**Crystals that contain sulfur: elastic constant C12, elastic constant C33 and Poisson's ratio**

We calculated the elastic constant C12, elastic constant C33 and Poisson's ratio of 9 crystals that contain sulfur with Stillinger-Weber, using LAMMPS. The values are collected below.

| crystal | structure | C12 (GPa) | C33 (GPa) | Poisson's ratio |
|---|---|---|---|---|
| Zn5Te2S3 | R3m | 94.7 | 127.64 | 0.3384 |
| Zn5TeS4 | R3m | 93.7 | 130.87 | 0.3518 |
| Zn5SeS4 | R3m | 63.9 | 129.98 | 0.3526 |
| Zn6Cd2SeS7 | P3m1 | 57.8 | 131.89 | 0.3234 |
| CdZnS2 | I-42d | 54.6 | 107.53 | 0.2954 |
| Zn2Cd3HgS6 | P3m1 | 50.2 | 132.36 | 0.2915 |
| Zn4Cd4Te5S3 | P3m1 | 44.5 | 102.22 | 0.3201 |
| Hg6Se5S | P3m1 | 42.4 | 85.59 | 0.3384 |
| ZnCd5Se4S2 | P3m1 | 37.3 | 105.12 | 0.2581 |

The elastic constant C12 and the Poisson's ratio tend to rise together: where the elastic constant C12 is higher, the Poisson's ratio is usually higher. An exception appears with CdZnS2, whose elastic constant C12 of 54.6 GPa exceeds that of Hg6Se5S (42.4 GPa). Its Poisson's ratio, 0.2954, is nevertheless lower than that of Hg6Se5S, 0.3384. The mean Poisson's ratio is 0.2977 for the 5 crystals that contain cadmium and 0.3453 for all others.